Using the chgnet package, I obtained the density, volume per atom and elastic constant C12 of 12 crystals that contain magnesium at the CHGNet 0.3.0 level. These calculated values are listed in the table. Unlike the other columns, the mean atomic mass is not a result of the calculations but is fixed by the formula.

| crystal | density (g/cm³) | volume per atom (Å³) | C12 (GPa) | mean atomic mass (u) |
|---|---|---|---|---|
| Mg3WPb3Sb2O14 (P321) | 6.20 | 15.7 | 56.7 | 58.52 |
| Mg2Cd3Se5 (I-4m2) | 4.47 | 29.0 | 39.5 | 78.07 |
| MgRh2O4 (spinel) | 6.01 | 11.6 | 118.5 | 42.02 |
| MgHgSe2 (P-4m2) | 5.49 | 29.0 | 31.0 | 95.71 |
| MgSe (rock salt) | 4.13 | 20.8 | 28.6 | 51.64 |
| MgO (rock salt) | 3.47 | 9.6 | 82.7 | 20.15 |
| MgCd2CoO4 (R3m) | 5.31 | 14.5 | 65.1 | 46.51 |
| Mg2Si (antifluorite) | 1.98 | 21.5 | 49.8 | 25.56 |
| MgS (rock salt) | 2.62 | 17.9 | 52.8 | 28.18 |
| MgS (zinc blende) | 2.03 | 23.1 | 49.3 | 28.18 |
| MgSnO3 (cubic perovskite) | 4.85 | 13.1 | 142.0 | 38.20 |
| Mg2Pb (antifluorite) | 5.07 | 27.9 | 29.4 | 85.27 |

I observe a general tendency for the volume per atom to be smaller in crystals whose elastic constant C12 is higher, with some exceptions. An exception is Mg2Cd3Se5: its elastic constant C12 of 39.5 GPa is higher than that of MgSe (28.6 GPa), but its volume per atom is larger, 29.0 Å³ compared with 20.8 Å³. I find the highest elastic constant C12 for MgSnO3 (142.0 GPa) and the lowest elastic constant C12 for MgSe (28.6 GPa). The series MgO 82.7 GPa, MgS (rock salt) 52.8 GPa, MgSe 28.6 GPa differs only in one element, taken down a group, and the elastic constant C12 falls monotonically along it. The mean elastic constant C12 is 93.0 GPa among the 5 crystals that contain oxygen and 40.1 GPa among those that do not.